# Crystals that contain indium: elastic constant C44 and volume per atom

Listed here are 10 crystals that contain indium with their elastic constant C44 and volume per atom. The values come from calculations with SevenNet-l3i5, run in SevenNet.

```
crystal,C44 (GPa),volume per atom (Å³)
In3AuP2Te2 (P-4m2),12.7,30.3
GaIn2BiO6 (R3),49.4,13.3
AlInSbP (P-4m2),28.5,28.2
Sc2GaInSe6 (P-3m1),17.9,26.8
Zr10AlIn6Sn (P-31m),16.6,22.3
In2Cu9Au (P3m1),32.2,14.4
Mg2InN (R-3m),9.9,17.5
In2CO (R-3m),32.3,14.0
In5Sb4As (R3m),11.8,35.2
Mg2Ga3InO8 (R-3m),58.1,11.4
```

Of the crystals listed, In5Sb4As has the largest volume per atom, 35.2 Å³, and Mg2Ga3InO8 the smallest, 11.4 Å³. A higher elastic constant C44 goes, on the whole, with a smaller volume per atom. Against the trend, AlInSbP combines a higher elastic constant C44 than Mg2InN (28.5 GPa versus 9.9 GPa) with a larger volume per atom (28.2 Å³ versus 17.5 Å³). Averaged over the 3 crystals that contain oxygen, the volume per atom is 12.9 Å³, against 25.0 Å³ for the rest.

Not all of these crystals need exist outside of calculations, since calculations of this kind do not show whether they can be made.